## Films with (111) faces: density of states near the Fermi level and work function

I calculated the density of states near the Fermi level and work function for 10 films with (111) faces with PBE, using CP2K, and put the results in the table below.

| crystal | crystal structure | film | DOS within 0.2 eV of the Fermi level (states/eV per atom) | work function (eV) |
|---|---|---|---|---|
| Pt(111) | fcc | 4.6 Å | 2.298 | 5.7 |
| Pd(111) | fcc | 20.5 Å | 2.263 | 5.3 |
| Ti2Mo(111) | – | 14 Å, Mo at the surface | 1.564 | 4.9 |
| Rh(111) | fcc | 8.9 Å | 1.612 | 4.9 |
| ZrIr3(111) | – | 9 Å, Ir at the surface | 1.110 | 4.8 |
| Ir4Ru2P3(111) | – | 10 Å, Ru at the surface | 0.820 | 4.5 |
| Zr3Al(111) | Cu3Au type | 7.6 Å | 1.772 | 4.1 |
| Ta(111) | bcc | 10.5 Å | 1.152 | 3.9 |
| Nb(111) | – | 10 Å, Nb at the surface | 1.327 | 3.8 |
| LaPd3(111) | Cu3Au type | 7.3 Å | 0.453 | 3.6 |

The work function ranges from 3.6 eV for LaPd3(111) up to 5.7 eV for Pt(111). Going up in work function, the density of states near the Fermi level mostly goes up as well: a larger work function tends to come with a higher density of states near the Fermi level. It doesn't hold for Ir4Ru2P3(111) and Nb(111). With 4.5 eV against 3.8 eV, Ir4Ru2P3(111) has the larger work function of the two, yet its density of states near the Fermi level (0.820 states/eV per atom) is lower than that of Nb(111) (1.327 states/eV per atom).